We calculated the minimum optical phonon frequency, mean nearest-neighbour distance, maximum zone-centre phonon frequency without LO shift and density of 14 crystals of space group Cmcm that contain oxygen with MACE-MPA-0, running the calculations in MACE. The table gathers the results.

```
crystal    min. optical phonon at Γ (cm⁻¹)  mean nearest-neighbour distance (Å)  max. phonon at Γ, no LO shift (cm⁻¹)  density (g/cm³)
CoPbSO                              -170.5                                2.241                                   323            7.232
BaPdS2O                              -62.7                                2.215                                   407            5.162
CaCoSO                              -108.4                                2.203                                   337            3.756
Y2ZrO5                                87.8                                2.151                                   678            4.498
Na2SnO3                               96.2                                2.089                                   642            3.825
Cr4O5                                -45.9                                2.050                                   518            5.006
Y2TiO5                              -164.2                                2.045                                   721            4.249
MgHf2O5                               61.4                                2.032                                   682            7.057
CaNiO2                              -119.7                                2.015                                   544            4.140
LaTi2NbO7                           -132.1                                1.976                                   610            5.208
WO3                                  -47.8                                1.880                                   866            6.650
MgVO3                                 98.9                                1.858                                   939            2.803
VNiO3                                 71.6                                1.846                                   940            3.666
RbClO4                               -31.0                                1.710                                  1022            2.488
```

The highest maximum zone-centre phonon frequency without LO shift belongs to RbClO4 (1022 cm⁻¹), the lowest to CoPbSO (323 cm⁻¹). Sort the rows by maximum zone-centre phonon frequency without LO shift and the mean nearest-neighbour distance mostly drops as you go, so a higher maximum zone-centre phonon frequency without LO shift usually means a smaller mean nearest-neighbour distance. Not every pair follows this rule. Y2ZrO5 has a higher maximum zone-centre phonon frequency without LO shift than CaNiO2 (678 cm⁻¹ against 544 cm⁻¹), yet its mean nearest-neighbour distance is larger: 2.151 Å against 2.015 Å. The same kind of deviation appears for Y2TiO5 and LaTi2NbO7. Although Y2TiO5 has the higher maximum zone-centre phonon frequency without LO shift of the two (721 cm⁻¹ versus 610 cm⁻¹), its mean nearest-neighbour distance is larger: 2.045 Å for Y2TiO5 and 1.976 Å for LaTi2NbO7. A mean maximum zone-centre phonon frequency without LO shift of 356 cm⁻¹ for the 3 crystals that contain sulfur stands against 742 cm⁻¹ for all the others.

Newcomers are often puzzled by negative phonon frequencies in tables like this one. By convention, a negative entry marks an imaginary frequency, and an imaginary frequency tells us the structure cannot be stable in this form.